**Density and volume per atom of crystals of space group P4mm: Calculated Values**

This table covers 12 crystals of space group P4mm. Their density and volume per atom come from rigid-ion Morse calculations run in LAMMPS 22 Jul 2025. The mean atomic mass comes from the chemical formula, not from the calculations. Not all of these crystals are necessarily makeable, and calculations like these cannot tell. Some exist only on paper.

```
crystal     density (g/cm³)  volume per atom (Å³)  mean atomic mass (u)
SrCaTiSnO6             5.19                  12.5                    39
Ca2ZrTiO6              4.11                  12.8                    32
BaSrZrSnO6             6.21                  14.2                    53
Ba2ZrTiO6              6.11                  13.9                    51
SrTiO3                 5.05                  12.1                    37
CaSnO3                 5.29                  13.0                    41
BaCaSn2O6              6.27                  13.5                    51
BaSrTiSnO6             6.17                  13.1                    49
Ba2SrTi3O9             5.72                  12.6                    43
SrCaZrSnO6             5.24                  13.7                    43
MgZnO2                 5.44                   9.3                    30
Sr2ZrSnO6              5.73                  14.0                    48
```

In most pairs, the crystal with the larger volume per atom also has the higher mean atomic mass. The tendency fails for Sr2ZrSnO6 and BaCaSn2O6. Although Sr2ZrSnO6 has the larger volume per atom, 14.0 Å³ against 13.5 Å³, its mean atomic mass of 48 u is lower than the 51 u of BaCaSn2O6.